The following table gives the calculated volume per atom, formation energy and maximum atomic spin moment for each of 9 crystals of space group C2/m that contain selenium. All values were obtained with PBEsol in the unnamed plane-wave code.

| crystal | volume per atom (Å³) | formation energy (eV/atom) | max. spin moment of an atom (μB) |
|---|---|---|---|
| Li2CeYSe4 | 23.00 | -1.63 | 0.88 |
| Na2CeYSe4 | 25.83 | -1.63 | 0.92 |
| Ti2MnSe2S2 | 17.02 | -1.15 | 3.26 |
| CeYAg2Se4 | 23.43 | -1.10 | 0.93 |
| CeYCu2Se4 | 23.19 | -1.09 | 0.87 |
| NbV3Se8 | 19.11 | -0.65 | 1.15 |
| Co3Se4 | 15.29 | -0.33 | 0.19 |
| Mn2CrSe3 | 17.03 | -0.33 | 3.68 |
| Fe3Se4 | 15.20 | -0.30 | 1.14 |

- On the whole, crystals with a higher formation energy have a smaller volume per atom.
- Consider, as a counterexample, CeYAg2Se4 and Li2CeYSe4. The formation energy is -1.10 eV/atom for CeYAg2Se4 and -1.63 eV/atom for Li2CeYSe4, whereas the volume per atom is 23.43 Å³ and 23.00 Å³, so the volume per atom of CeYAg2Se4 is larger despite its higher formation energy.
- A second exception is found in CeYCu2Se4 and Ti2MnSe2S2: CeYCu2Se4 has the higher formation energy (-1.09 eV/atom against -1.15 eV/atom), yet its volume per atom of 23.19 Å³ is larger than that of Ti2MnSe2S2, which is 17.02 Å³.
- The volume per atom ranges from 15.20 Å³ for Fe3Se4 to 25.83 Å³ for Na2CeYSe4.
- The 4 crystals that contain cerium have a mean volume per atom of 23.86 Å³, the others one of 16.73 Å³.